The table lists volume per atom and density for 20 crystals that contain hafnium, calculated with MACE-MPA-0 in MACE 0.3.16. Unlike the other columns, the mean atomic mass does not come from the calculations but from the formula.

```
crystal             volume per atom (Å³)  density (g/cm³)  mean atomic mass (u)
Zr2HfSnO8 (Pmm2)                   11.63             7.23                    51
HfAl3 (I4/mmm)                     16.92             6.37                    65
HfSn (R-3m)                        22.52            10.96                   149
Hf5C2N3 (I4/mmm)                   11.99            13.28                    96
Zr4HfTiN6 (Cm)                     11.69             7.99                    56
HfSi3O8 (C222)                     10.08             5.36                    33
HfSn3O8 (P3m1)                     30.01             3.05                    55
Hf6CoBi2 (P-62m)                   21.31            13.40                   172
HfAlN (P31m)                       13.02             9.33                    73
Li2HfO3 (Immm)                      9.97             6.67                    40
HfV2SiC2 (P3m1)                    12.05             7.64                    55
Hf3SiO8 (P-4m2)                    10.85             8.82                    58
DyZrHf2 (Pmm2)                     24.32            10.43                   153
BaMgZrHfO6 (I-4)                   13.63             6.43                    53
NaHf2BiO6 (R3)                     13.75             8.27                    68
BaCaZrHfO6 (Pmmm)                  14.61             6.17                    54
ZrHfTi2O8 (Pmmm)                   11.89             5.74                    41
CaHf2PbO6 (P4/mmm)                 14.09             8.26                    70
Sr3Sc2HfO9 (P-3m1)                 14.13             5.29                    45
HfTaSi2 (P4/mmm)                   17.73             9.73                   104
```

- A higher mean atomic mass mostly goes with a higher density in this table.
- HfSn3O8 and Li2HfO3 do not follow this tendency. HfSn3O8 has the higher mean atomic mass (55 u against 40 u), but its density is lower (3.05 g/cm³ against 6.67 g/cm³).
- Comparing HfSn3O8 and Li2HfO3: HfSn3O8 has the heavier atoms but also the larger volume per atom (30.01 Å³ against 9.97 Å³). Since density is mean atomic mass divided by volume per atom, the volume difference decides, and HfSn3O8 is less dense.
- Zr4HfTiN6 and HfSn3O8 have nearly the same mean atomic mass (56 u and 55 u) but clearly different densities (7.99 g/cm³ and 3.05 g/cm³).